### Band gap, ionisation energy and electron affinity of films with (110) faces

For 13 films with (110) faces, the band gap, ionisation energy and electron affinity were calculated with RPBE, using VASP 6.6.1. The results are gathered in the table below. The crystal structures were relaxed beforehand with PBEsol, a different method from the one used for these values.

| crystal | crystal structure | film | band gap (eV) | ionisation energy (eV) | electron affinity (eV) |
|---|---|---|---|---|---|
| GeS2(110) | I-42d | 9.8 Å | 2.07 | 6.57 | 4.501 |
| HfNiSi(110) | half-Heusler | 4.0 Å | 0.23 | 3.73 | 3.503 |
| CdTe(110) | – | 14 Å, Te at the surface | 1.40 | 5.15 | 3.750 |
| ZrHfO4(110) | I4_1/a | 5.4 Å | 2.90 | 5.08 | 2.177 |
| PbCl2(110) | fluorite | 4.9 Å | 3.74 | 6.72 | 2.977 |
| LiAgCl2(110) | P4/mmm | 13.3 Å | 1.43 | 4.69 | 3.258 |
| BN(110) | zinc blende | 7.6 Å | 2.50 | 6.44 | 3.939 |
| AlSb(110) | zinc blende | 10.9 Å | 0.51 | 4.76 | 4.242 |
| Cd3Te2Se(110) | – | 14 Å, Se at the surface | 1.17 | 5.26 | 4.091 |
| WSiO4(110) | I4_1md | 8.7 Å | 0.40 | 4.65 | 4.245 |
| GaAs(110) | zinc blende | 18.1 Å | 0.91 | 4.80 | 3.896 |
| Pb5Se4S(110) | I4/mmm | 12.1 Å | 1.00 | 4.24 | 3.246 |
| Ge2N2O(110) | Cmc2_1 | 19.7 Å | 2.15 | 6.46 | 4.311 |

There is a tendency in the table for the band gap to be larger where the ionisation energy is higher. An exception is GeS2(110). Its ionisation energy (6.57 eV) is higher than that of ZrHfO4(110) (5.08 eV), while its band gap (2.07 eV) is smaller than that of ZrHfO4(110) (2.90 eV). The band gap of PbCl2(110), 3.74 eV, is the largest in the table, while that of HfNiSi(110), 0.23 eV, is the smallest.